## Crystals of three elements: calculated Young's modulus and volume per atom

Each of the 17 crystals of three elements in the table was calculated with PET-OMat-S in UPET, and the columns give the resulting Young's modulus and volume per atom.

```
crystal            Young's modulus (GPa)  volume per atom (Å³)
LaAgSb2 (P4/nmm)                   81.85                 26.82
SnPb2S3 (P-3m1)                    68.46                 26.34
CrMoS6 (Fm-3m)                     56.54                 24.10
Na3AuCl4 (I4/mmm)                  26.99                 22.70
Li2VSe2 (Fmm2)                     41.58                 20.65
Pd4Te3S5 (R3)                      52.61                 20.14
AgAu3Pt (P1)                       71.80                 17.34
Mo3As2P (P-62c)                   297.19                 15.69
VZn2Au (P4/mmm)                   108.45                 15.10
Al3NiCu (P3m1)                    192.60                 14.25
FeCoPd2 (P4/mmm)                  198.89                 13.55
Ni4PtGe3 (Pm)                      65.41                 13.29
MnFe6Pt (Cmmm)                    175.95                 12.07
CoNi9Pt2 (Cmmm)                   234.13                 11.69
TaVH (Cm)                         117.29                 11.41
LaGdB12 (Fm-3m)                   235.68                 10.09
AlMoN2 (P-3m1)                    485.23                  9.31
```

- Of all entries, LaAgSb2 has the largest volume per atom, 26.82 Å³, and AlMoN2 the smallest, 9.31 Å³.
- In this table, the volume per atom tends to fall as the Young's modulus rises.
- Against this tendency, Mo3As2P combines a higher Young's modulus than TaVH (297.19 GPa against 117.29 GPa) with a volume per atom that is larger (15.69 Å³ against 11.41 Å³).
- A further exception is LaAgSb2, which has a higher Young's modulus than Pd4Te3S5 (81.85 GPa against 52.61 GPa) but a larger volume per atom (26.82 Å³ against 20.14 Å³).
- The 3 crystals that contain sulfur have a mean volume per atom of 23.53 Å³, the others a mean of 15.28 Å³.